# Point defects in crystals that contain oxygen: maximum atomic spin moment and maximum gap near the Fermi level

This memo reports maximum atomic spin moment and maximum gap near the Fermi level for 11 point defects in crystals that contain oxygen. All values come from r2SCAN+D3(BJ) calculations in the unnamed plane-wave code. The crystal structures come from an earlier relaxation with r2SCAN.

| crystal | crystal structure | defect | max. spin moment of an atom (μB) | max. gap near the Fermi level (eV) |
|---|---|---|---|---|
| CO2 | P3_121 | Al-doped, cell of 54 atoms | 0.1 | 6.9 |
| Ba2LaNbO6 | C2/m | 25% Sn | 0.1 | 3.5 |
| ZrHfO4 | I-4m2 | Zr vacancy, cell of 29 atoms | 0.7 | 3.3 |
| ScHfTaO6 | P4_2nm | Hf vacancy, cell of 35 atoms | 1.1 | 2.9 |
| MgSc2GeO6 | P2_1/c | N-doped, cell of 40 atoms | 0.6 | 2.7 |
| Li2GeO3 | Cmc2_1 | Cl-doped, cell of 36 atoms | 0.2 | 2.6 |
| Ge2SnO6 | C2/c | V-doped, cell of 36 atoms | 0.8 | 1.9 |
| Ba3MgTaNbO9 | P3m1 | Nb interstitial, cell of 31 atoms | 1.3 | 1.8 |
| Na2LiRh3O6 | C2/m | Na vacancy, cell of 35 atoms | 0.1 | 1.6 |
| Ta2O5 | Cmmm | As-doped, cell of 28 atoms | 0.4 | 0.8 |
| HfTi2VO8 | Pm | Ti vacancy (site 1 of 2), cell of 23 atoms | 0.6 | 0.6 |

We see no clear trend linking the maximum atomic spin moment to the maximum gap near the Fermi level in these data. The mean maximum atomic spin moment is 0.9 μB over the 3 crystals that contain tantalum and 0.4 μB over the others.